## Computed lattice parameter a, Young's modulus and formation energy for a set of crystals of space group F-43m that contain tin

The table lists the lattice parameter a, Young's modulus and formation energy of 7 crystals of space group F-43m that contain tin, calculated with SevenNet-0 in SevenNet 0.13.0.

```
crystal,a (Å),Young's modulus (GPa),formation energy (eV/atom)
MgAg4Sn,7.89,47.88,-0.05
MgPt4Sn,7.56,52.62,-0.44
SnSiO4,8.18,66.09,-2.04
Cd4SiSnO8,9.08,94.28,-1.49
Zr6SnPbO8F12,11.07,164.27,-3.26
Mg4SiSnO8,8.43,183.65,-2.50
Ge5SnN8,8.48,238.76,0.04
```

- Crystals with a higher Young's modulus tend to have a larger lattice parameter a.
- A deviation: Mg4SiSnO8 has Young's modulus 183.65 GPa and lattice parameter an 8.43 Å, while Cd4SiSnO8 has Young's modulus 94.28 GPa and lattice parameter a 9.08 Å. Although the Young's modulus of Mg4SiSnO8 is higher, its lattice parameter a is smaller.
- Extremes of Young's modulus: maximum 238.76 GPa (Ge5SnN8), minimum 47.88 GPa (MgAg4Sn).